The table lists the formation energy and volume per atom of 14 crystals that contain tantalum, calculated with AM05 in SIESTA 5.4.2. Unlike the other columns, the mean atomic mass needs no calculation beyond the formula.

| crystal | structure | mean atomic mass (u) | formation energy (eV/atom) | volume per atom (Å³) |
|---|---|---|---|---|
| Ta5As4 | I4/m | 134 | -0.53 | 18.050 |
| Ta3NbN2 | P3m1 | 111 | -1.04 | 13.219 |
| TaAlNiRu | P4mm | 92 | -0.44 | 13.764 |
| TaInS2 | P-6m2 | 90 | -0.99 | 20.440 |
| TaBiS4 | Cmmm | 86 | -0.49 | 24.421 |
| TaNbN2 | Pc | 75 | -1.44 | 10.650 |
| TaNbN2 | P-6m2 | 75 | -1.50 | 10.626 |
| ZrTaN2 | C2/m | 75 | -1.72 | 11.062 |
| TaNb2P2C | Cm | 73 | -0.66 | 14.220 |
| Ti2TaNbSi2Ge2 | Pmm2 | 71 | -0.43 | 15.638 |
| TaNb2CN2 | Cm | 68 | -1.09 | 10.842 |
| Sr2TaRuO6 | P4/mmm | 55 | -2.57 | 12.601 |
| ScTaO4 | C2/m | 48 | -3.26 | 13.617 |
| LiTaO3 | R3c | 47 | -2.75 | 10.632 |

The largest volume per atom in the table belongs to TaBiS4 (24.421 Å³), the smallest to TaNbN2 (P-6m2) (10.626 Å³). Volume per atom and formation energy tend to rise together in this table. The tendency fails for ScTaO4 and TaNbN2 (Pc). Although ScTaO4 has the larger volume per atom (13.617 Å³ against 10.650 Å³), its formation energy is lower (-3.26 eV/atom against -1.44 eV/atom). For the 5 crystals that contain nitrogen, the mean volume per atom is 11.280 Å³, against 15.931 Å³ for the others. The volume per atom hardly separates TaNbN2 (Pc) (10.650 Å³) from LiTaO3 (10.632 Å³). Their formation energy does: -1.44 eV/atom against -2.75 eV/atom.